# Band gaps of crystals that contain palladium

For this exercise we computed the band gaps of 18 crystals that contain palladium with GLLB-SC, using GPAW, and collected the results in the following table. Before these calculations, all structures were relaxed with a different method, PBEsol. Unlike the other columns, the mean atomic mass was not calculated but simply follows from the formula of each crystal.

```
crystal         structure  mean atomic mass (u)  band gap (eV)
Rb2PdF6             Fm-3m                 43.48           4.09
PdPtI4                 Pc                134.85           1.20
TiPdSn       half-Heusler                 91.00           0.57
Na2PdC2             P-3m1                 35.28           2.26
PdPtBr4                Pc                103.52           1.93
Rb2PdCl6            Fm-3m                 54.45           2.39
Rb2PdC2             P-3m1                 60.28           3.44
PdPtSe4            P2_1/c                102.90           0.72
ScPdSb       half-Heusler                 91.05           0.21
CdPdF6                R-3                 41.60           3.37
TiPdSi       half-Heusler                 60.79           0.99
ZrPdSn       half-Heusler                105.45           0.51
CaPdF6                R-3                 32.56           3.95
Cs2PdC2             P-3m1                 79.25           3.41
Ti4PdPt3Sn4         P-43m                113.16           0.95
FePdAs2Se2           P2_1                 78.34           0.46
Ti4PdPt3Si4         P-43m                 82.96           1.45
K2PdC2              P-3m1                 41.73           3.21
```

Crystals with a larger band gap tend to have a lower mean atomic mass. You can see an exception in PdPtI4 and FePdAs2Se2: PdPtI4 has the larger band gap of the two, 1.20 eV compared with 0.46 eV, and still its mean atomic mass (134.85 u) is higher than that of FePdAs2Se2 (78.34 u).